Crystals that contain lead: density, band gap, formation energy and density of states near the Fermi level

Here we collect the density, band gap, formation energy and density of states near the Fermi level of 10 crystals that contain lead. Every value was calculated with vdW-DF-C09, using SIESTA 5.4.2.

| crystal | structure | density (g/cm³) | band gap (eV) | formation energy (eV/atom) | DOS within 0.2 eV of the Fermi level (states/eV per atom) |
|---|---|---|---|---|---|
| CdPbTeSe | P-6m2 | 5.8 | 0.000 | -0.20 | 0.061 |
| HgPb2Se3 | Immm | 8.7 | 0.000 | -0.47 | 0.105 |
| InAg7AuPb | Pm | 11.3 | 0.000 | 0.10 | 0.295 |
| FePbCO2 | P4/mmm | 8.8 | 0.000 | -0.25 | 0.412 |
| HgPb2Te3 | Immm | 8.6 | 0.000 | -0.28 | 0.277 |
| Ge2SnPb2C | P3m1 | 7.6 | 0.000 | 0.74 | 0.379 |
| MnHg2Pb2 | Fmmm | 11.6 | 0.000 | 0.25 | 0.578 |
| Sr2NbPbO6 | P4/mmm | 6.4 | 0.000 | -2.62 | 0.085 |
| Ba2RuPbO6 | P4/mmm | 7.6 | 0.000 | -1.99 | 0.223 |
| PdPb2 | I4/mmm | 12.1 | 0.000 | -0.14 | 0.594 |

On the whole, crystals with a higher density of states near the Fermi level also have a higher density, though not every pair follows this. Not every crystal fits, though. Ge2SnPb2C has a higher density of states near the Fermi level than HgPb2Se3 (0.379 states/eV per atom against 0.105 states/eV per atom), yet a lower density (7.6 g/cm³ against 8.7 g/cm³). No crystal here goes above the density of PdPb2, which is 12.1 g/cm³, or below that of CdPbTeSe, which is 5.8 g/cm³.